We begin with a table of 6 crystals that contain tantalum, giving the density, Drude plasma energy and c-axis product of resistivity and mean free path of each as calculated with PBEsol in the program GPAW.

```
crystal  structure  density (g/cm³)  Drude plasma energy (eV)  c-axis product of resistivity and mean free path (×10⁻¹⁶ Ω m²)
TaNbC2        R-3m             11.3                       7.3                                                            8.55
TaSiC2       P-4m2              7.9                       4.7                                                           14.77
TiTaGe2       P4mm              9.6                       5.4                                                           16.80
TaAlCo2     P4/mmm             10.8                       5.2                                                            8.25
TaAu        P4/mmm             18.3                       6.8                                                           15.16
TaMoCN         R3m             11.8                       5.6                                                           33.46
```

No crystal in the table exceeds the density of TaAu, which is 18.3 g/cm³, and none falls below that of TaSiC2, which is 7.9 g/cm³. As a general tendency, where the density is higher, the Drude plasma energy is higher too. Compare TaAlCo2 with TiTaGe2: TaAlCo2 has the higher density, 10.8 g/cm³ as against 9.6 g/cm³, and yet its Drude plasma energy (5.2 eV) is lower than that of TiTaGe2 (5.4 eV).